**Crystals of space group Fm-3m: computed mean nearest-neighbour distance and formation energy**

The table lists mean nearest-neighbour distance and formation energy for 13 crystals of space group Fm-3m, calculated at the PBEsol level with GPAW. The mean atomic mass is not a calculated result but follows from the formula.

```
crystal    mean nearest-neighbour distance (Å)  formation energy (eV/atom)  mean atomic mass (u)
Au3W                                      2.79                      0.5179                   194
Cs2SnI6                                   3.14                     −1.1497                   127
K2AgBiI6                                  3.18                     −0.9458                   116
KIn3                                      3.28                     −0.0272                    96
Ge3Sn                                     2.98                      0.2322                    84
Ba2IrBiO6                                 2.20                     −1.7761                    77
MnCo6Pt                                   2.52                      0.0520                    75
NiCu7                                     2.52                      0.0006                    63
FeCu7                                     2.54                      0.1214                    63
Li3Au                                     2.71                     −0.3722                    54
Rb2GaAuH6                                 2.11                     −0.0745                    44
K3GaF6                                    2.21                     −2.7847                    30
K2GaAgH6                                  2.06                     −0.0859                    26
```

A higher mean atomic mass generally goes with a larger mean nearest-neighbour distance across these crystals. Compare Ba2IrBiO6 with Li3Au: the mean atomic mass is 77 u against 54 u, while the mean nearest-neighbour distance is 2.20 Å against 2.71 Å, so the mean nearest-neighbour distance of Ba2IrBiO6 is smaller despite its higher mean atomic mass.